Crystals that contain chlorine, with computed minimum direct gap, density and mean nearest-neighbour distance

Calculations with r2SCAN+D3(BJ)-ATM in the unnamed plane-wave code were carried out for 11 crystals that contain chlorine, and the resulting minimum direct gap, density and mean nearest-neighbour distance are tabulated below. It should be kept in mind that the mean atomic mass depends only on the formula and is not a computed result.

| crystal | structure | minimum direct gap (eV) | density (g/cm³) | mean nearest-neighbour distance (Å) | mean atomic mass (u) |
|---|---|---|---|---|---|
| LuYCl6 | C2 | 5.27 | 3.3 | 2.594 | 59.6 |
| MgCdCl4 | C2/m | 4.85 | 3.3 | 2.536 | 46.4 |
| NbCl5 | P2_1/c | 2.45 | 2.5 | 2.288 | 45.0 |
| NbCl5 | I4/m | 2.02 | 2.8 | 2.341 | 45.0 |
| CaCl2 | R-3m | 6.28 | 2.2 | 2.744 | 37.0 |
| Ti4BrN4Cl3 | Fmm2 | 0.89 | 3.5 | 2.156 | 36.1 |
| AlCl3 | C2/m | 5.94 | 2.5 | 2.322 | 33.3 |
| Ca2NCl | R-3m | 2.68 | 2.9 | 2.552 | 32.4 |
| NaCl | rock salt | 6.06 | 2.2 | 2.784 | 29.2 |
| C5Cl4 | P2_1/c | 2.33 | 2.0 | 1.536 | 22.4 |
| Li5NCl2 | R-3m | 2.76 | 1.9 | 2.170 | 15.0 |

As a rule, though not without exceptions, the mean nearest-neighbour distance is larger for those crystals whose minimum direct gap is larger. An exception to this is found in AlCl3 and Ca2NCl. The minimum direct gap of AlCl3 is larger (5.94 eV against 2.68 eV), yet its mean nearest-neighbour distance is smaller, at 2.322 Å compared with 2.552 Å.